For 13 sheets that contain tin, the energy above the bulk and band gap were calculated with rVV10, using Quantum ESPRESSO 7.5, and are collected in the table that follows.

| crystal | form | energy above the bulk (J/m²) | band gap (eV) |
|---|---|---|---|
| Ge3SnI8 | 2 layers | 0.3 | 1.77 |
| GeSnBi4S8 | 2 layers | 0.4 | 0.64 |
| CuSnO2 | single layer | 0.4 | 0.00 |
| GeSnBi4Te8 | 2 layers | 0.4 | 0.55 |
| SnO | 2 layers | 0.4 | 2.07 |
| SnSb2Te4 | 2 layers | 0.4 | 0.36 |
| TiSnSe4 | 4 layers | 0.5 | 0.00 |
| SnPbO2 | single layer | 0.5 | 2.25 |
| SnPb5O6 | 2 layers | 0.5 | 1.48 |
| SnSb2Te2Se2 | single layer | 0.5 | 0.19 |
| SnPb3O4 | 2 layers | 0.5 | 1.50 |
| SiSnTe | 2 layers | 0.6 | 0.00 |
| SnS | 3 layers | 0.6 | 1.15 |

In this table, the band gap and the energy above the bulk show no clear relation to each other.